The band gaps listed here for 12 crystals that contain hydrogen are calculated values. We obtained them with r2SCAN+rVV10 in VASP. The structures used here are not relaxed with the same method. They were relaxed earlier with PBE+D3(BJ). Keep in mind that the mean atomic mass is fixed by the formula alone and is not a calculated result.

```
crystal   structure  mean atomic mass (u)  band gap (eV)
AlH4NF4      I4/mcm                 12.10           7.27
AlHO2        Cmc2_1                 15.00           6.12
GaH4NF4      I4/mcm                 16.38           5.98
NaBH4O4      P2_1/c                 10.18           5.61
SnH4           Pban                 24.55           5.07
Li2H2SO          Pm                 10.66           3.95
Li2H2SeO         Pm                 18.48           2.40
CuH2SO5         P-1                 19.74           1.42
AlCuH4         Cmmm                 15.76           0.00
CoSnH3         Cmcm                 36.13           0.00
ScAuH2F2        R3m                 46.99           0.00
GaAuH4         Cmmm                 45.12           0.00
```

Across the table, a larger band gap tends to go with a lower mean atomic mass. Compare SnH4 with AlCuH4. Although SnH4 has the larger band gap (5.07 eV, against 0.00 eV), its mean atomic mass of 24.55 u is higher than the 15.76 u of AlCuH4.